Results for crystals of three elements, elastic constant C12, elastic constant C44, minimum optical phonon frequency and longitudinal speed of sound

Calculated elastic constant C12, elastic constant C44, minimum optical phonon frequency and longitudinal speed of sound are given for 10 crystals of three elements. The calculations were done with SevenNet-0 in SevenNet 0.13.0.

| crystal | structure | C12 (GPa) | C44 (GPa) | min. optical phonon at Γ (cm⁻¹) | longitudinal speed of sound (km/s) |
|---|---|---|---|---|---|
| NaPbO2 | P4/mmm | 52 | 47 | -101 | 4.309 |
| ThSbS | P4/nmm | 98 | 18 | 40 | 3.860 |
| TiAl2Ag | I-4m2 | 108 | 24 | 111 | 4.619 |
| TaCo2Ag | P4/mmm | 116 | 46 | 81 | 4.310 |
| ScZrC2 | R-3m | 126 | 130 | 191 | 8.499 |
| Ti2TaSi2 | P4/mbm | 126 | 85 | 67 | 6.013 |
| AlCo2Ag | P-6m2 | 136 | 48 | 73 | 4.745 |
| Co3Ni3Cu2 | P4mm | 145 | 77 | 109 | 5.127 |
| NiPt2Ru | P4/mmm | 207 | 107 | 37 | 4.567 |
| ZrMo3N4 | P-6m2 | 257 | 59 | 46 | 6.599 |

The longitudinal speed of sound and the elastic constant C44 tend to rise together. A higher longitudinal speed of sound is mostly found with a higher elastic constant C44. One exception is ZrMo3N4 compared with NiPt2Ru: ZrMo3N4 has the higher longitudinal speed of sound of the two (6.599 km/s against 4.567 km/s), yet its elastic constant C44 is lower (59 GPa against 107 GPa). For TiAl2Ag, the longitudinal speed of sound is 4.619 km/s, and for NiPt2Ru, 4.567 km/s. These are nearly the same. The elastic constant C44 values, 24 GPa and 107 GPa, are not.

A negative frequency in this table is to be read as an imaginary one. Its presence shows that the structure is not stable in this form.